**Comparing point defects in crystals that contain silicon by distance to the site's neighbours and change in volume per atom**

This step of the workflow collects the distance to the site's neighbours and change in volume per atom of 10 point defects in crystals that contain silicon, each calculated with PET-OMat-S using UPET.

| crystal | crystal structure | defect | mean distance to neighbours (Å) | change in volume (%) |
|---|---|---|---|---|
| Ni3Si | Cu3Au type | 16.7% Co | 2.473 | -0.3 |
| SiGeO4 | Cmmm | 6.25% N, +1% biaxial strain in the (001) plane | 1.880 | 0.5 |
| WSi2 | I4/mmm | Al-doped, cell of 27 atoms | 2.654 | 0.6 |
| Si11Ge | P3m1 | Al-doped, cell of 48 atoms | 2.424 | 0.8 |
| SiGe | R-3m | 12.5% Al, −1% biaxial strain in the (0001) plane | 2.418 | 1.1 |
| Si2Ge5C | P3m1 | 5% In | 2.177 | 1.4 |
| Si11Ge3 | Cm | Sn-doped, cell of 28 atoms | 2.571 | 1.6 |
| NbSiC2 | P3m1 | 25% Ga | 2.039 | 3.0 |
| Si3Ge2SnC2 | R3m | 12.5% P | 2.451 | 4.0 |
| SiGe3 | C2/m | 16.7% Bi | 2.771 | 11.9 |

Of the crystals in the table, SiGe3 with 16.7% Bi has the largest distance to the site's neighbours, at 2.771 Å, and SiGeO4 with 6.25% N has the smallest, at 1.880 Å. In this table, the change in volume per atom and the distance to the site's neighbours show no clear relation to each other.